Results for point defects in crystals that contain oxygen: distance to the site's neighbours, change in volume per atom and maximum gap near the Fermi level

Calculated distance to the site's neighbours, change in volume per atom and maximum gap near the Fermi level (method PBE, code VASP 6.6.1) are tabulated for 17 point defects in crystals that contain oxygen.

\begin{tabular}{lrrrrr}
\hline
crystal & crystal structure & defect & mean distance to neighbours (Å) & change in volume (\%) & max. gap near the Fermi level (eV) \\
\hline
Zr2HfTiO8 & P-42m & 6.25\% N & 2.1405 & 1.10 & 1.888 \\
Al2SiO5 & Pnma & Y-doped, cell of 32 atoms & 2.1960 & 6.51 & 4.659 \\
SrTiO3 & cubic perovskite & F-doped, cell of 40 atoms & 2.0925 & 0.60 & 1.895 \\
Zn2GeSnO6 & R3 & In-doped, cell of 40 atoms & 2.1560 & 2.90 & 1.140 \\
Ga2O3 & R-3c & Zn-doped, cell of 40 atoms & 2.1010 & 0.56 & 2.187 \\
InOF & Fddd & Zn-doped, cell of 24 atoms & 2.1125 & -2.09 & 1.295 \\
LaGdSO2 & P3m1 & 16.7\% F & 2.5123 & 1.44 & 2.748 \\
MgZn2Cd2O5 & R3m & Sb-doped, cell of 30 atoms & 2.1547 & 0.29 & 0.734 \\
Sr2HfTiO6 & I4/m & Pb-doped, cell of 30 atoms & 2.8729 & 0.33 & 2.609 \\
LaAlO3 & I4/mcm & Sn-doped, cell of 40 atoms & 2.0348 & 3.20 & 3.517 \\
BaSr2P2O8 & R-3m & Y-doped, cell of 26 atoms & 2.7686 & 1.09 & 4.037 \\
Cu2O & Pn-3m & 25\% Mg & 1.9464 & 7.13 & 0.535 \\
Ga2CdO4 & spinel & Al-doped, cell of 28 atoms & 1.9642 & -1.18 & 1.663 \\
MgZnO2 & P3m1 & 12.5\% Ga & 1.9251 & 0.74 & 1.443 \\
TaNbO5 & Pm & W-doped, cell of 28 atoms & 1.9599 & -0.45 & 1.554 \\
MgZnGe2O6 & R3 & Au-doped, cell of 40 atoms & 2.1851 & 2.33 & 0.927 \\
KLiNb2O6 & R3 & Ta-doped, cell of 30 atoms & 1.9054 & 0.12 & 4.018 \\
\hline
\end{tabular}

Y-doped Al2SiO5 marks the upper end of the maximum gap near the Fermi level range with 4.659 eV, and Cu2O with 25% Mg the lower end with 0.535 eV. No systematic dependence of the distance to the site's neighbours on the maximum gap near the Fermi level is apparent. Of the entries, 4 contain zinc. Their mean maximum gap near the Fermi level is 1.061 eV, compared with 2.508 eV for the remainder.